Each row holds one of 7 crystals that contain ruthenium, together with its Debye temperature, elastic constant C44 and net spin moment per atom. The values come from PBEsol calculations run in the unnamed code.

<table>
<tr><th>crystal</th><th>elastic Debye temperature (K)</th><th>C44 (GPa)</th><th>net moment per atom (μB)</th></tr>
<tr><td>Ba2TiRuO6 (P4/mmm)</td><td>551.6</td><td>109.0</td><td>0.033</td></tr>
<tr><td>Sr2ScRuO6 (Fm-3m)</td><td>573.2</td><td>74.2</td><td>0.240</td></tr>
<tr><td>Ba2AlRuO6 (Fm-3m)</td><td>550.8</td><td>124.1</td><td>0.282</td></tr>
<tr><td>VFeRu2 (Heusler)</td><td>469.1</td><td>132.6</td><td>1.040</td></tr>
<tr><td>AlRuN2 (P-4m2)</td><td>524.4</td><td>88.4</td><td>0.135</td></tr>
<tr><td>FeCoRuSi (F-43m)</td><td>501.3</td><td>125.3</td><td>1.139</td></tr>
<tr><td>ZrRuN2 (P4/mmm)</td><td>477.8</td><td>36.6</td><td>0.117</td></tr>
</table>

On the whole, elastic constant C44 follows net spin moment per atom: where the net spin moment per atom is larger, the elastic constant C44 tends to be higher. One exception is Sr2ScRuO6: its net spin moment per atom is larger than that of Ba2TiRuO6 (0.240 μB against 0.033 μB), yet its elastic constant C44 is lower, at 74.2 GPa against 109.0 GPa.